## The distance to the site's neighbours and density of states near the Fermi level of point defects in crystals that contain tantalum from calculation

The table lists the distance to the site's neighbours and density of states near the Fermi level of 9 point defects in crystals that contain tantalum, calculated with PBE in VASP 6.6.1.

| crystal | crystal structure | defect | mean distance to neighbours (Å) | DOS within 0.4 eV of the Fermi level (states/eV per atom) |
|---|---|---|---|---|
| TaNbN2 | P-6m2 | W-doped, cell of 32 atoms | 2.21 | 0.085 |
| TiTaSi2C4 | P3m1 | Pb-doped, cell of 32 atoms | 2.24 | 0.234 |
| TaNb4CN4 | P-6m2 | O-doped, cell of 40 atoms | 2.27 | 0.244 |
| TaNbP2 | P-6m2 | V-doped, cell of 36 atoms | 2.49 | 0.264 |
| Ta4VC5 | R-3m | 20% P | 2.63 | 0.541 |
| TaWMo2 | Heusler | Mn-doped, cell of 32 atoms | 2.74 | 0.492 |
| Ta2Nb2CN3 | P3m1 | 25% Bi | 2.77 | 0.425 |
| TaSe2 | – | 14.3% Y, sheet | 2.83 | 0.512 |
| TaAl3 | Cu3Au type | Au-doped, cell of 32 atoms | 2.85 | 0.558 |

Across the table, the distance to the site's neighbours and the density of states near the Fermi level mostly increased together. One deviation concerned Ta2Nb2CN3 with 25% Bi and Ta4VC5 with 20% P. Although Ta2Nb2CN3 with 25% Bi had the larger distance to the site's neighbours, with 2.77 Å against 2.63 Å, its density of states near the Fermi level (0.425 states/eV per atom) was lower than that of Ta4VC5 with 20% P (0.541 states/eV per atom). The highest density of states near the Fermi level in the table was found for Au-doped TaAl3, at 0.558 states/eV per atom, and the lowest for W-doped TaNbN2, at 0.085 states/eV per atom.